### Films with (010) faces that contain germanium: surface energy, work function and density of states near the Fermi level

The following 15 films with (010) faces that contain germanium are listed with their surface energy, work function and density of states near the Fermi level, as calculated in VASP with LDA.

| crystal | crystal structure | film | surface energy (J/m²) | work function (eV) | DOS within 0.2 eV of the Fermi level (states/eV per atom) |
|---|---|---|---|---|---|
| NiGe(010) | Pnma | 5.1 Å | 1.814 | 4.8 | 0.46 |
| W2MoSi5Ge(010) | Fmm2 | 6.8 Å | 2.664 | 4.6 | 0.72 |
| NiPdSiGe(010) | Pmn2_1 | 11.1 Å | 1.725 | 5.0 | 0.45 |
| NiPtGe2(010) | Pmc2_1 | 11.9 Å | 2.048 | 5.0 | 0.50 |
| TiSiGe(010) | Fdd2 | 6.4 Å | 2.064 | 4.2 | 0.99 |
| Pt2SiGe(010) | Pmc2_1 | 11.9 Å | 2.060 | 4.9 | 0.43 |
| TiTaGe2(010) | Amm2 | 4.5 Å | 1.901 | 3.9 | 1.02 |
| Pd2Pt4Ge3(010) | Amm2 | 17.4 Å | 1.706 | 5.3 | 0.27 |
| TaSiGe(010) | Fdd2 | 6.5 Å | 2.246 | 4.5 | 0.71 |
| TiGe2(010) | Fddd | 10.7 Å | 1.648 | 4.8 | 0.53 |
| CoNiSiGe(010) | Pmc2_1 | 11.5 Å | 2.548 | 4.7 | 0.35 |
| Ni2SiGe(010) | P2_1/m | 6.7 Å | 2.031 | 5.0 | 0.39 |
| Si4GeC(010) | Imm2 | 5.4 Å | 1.495 | 5.0 | 0.45 |
| NiPdGe2(010) | Pmc2_1 | 11.9 Å | 1.843 | 4.6 | 0.45 |
| W3Si4Ge2(010) | C2/m | 6.8 Å | 2.384 | 4.6 | 0.70 |

Crystals with a larger work function mostly have a lower density of states near the Fermi level. NiPtGe2(010) and CoNiSiGe(010) depart from this. The work function of NiPtGe2(010) is larger (5.0 eV against 4.7 eV), but its density of states near the Fermi level is higher (0.50 states/eV per atom against 0.35 states/eV per atom). The 3 crystals that contain titanium have a mean density of states near the Fermi level of 0.85 states/eV per atom, the others one of 0.49 states/eV per atom. Of the crystals listed, TiTaGe2(010) has the highest density of states near the Fermi level and Pd2Pt4Ge3(010) the lowest.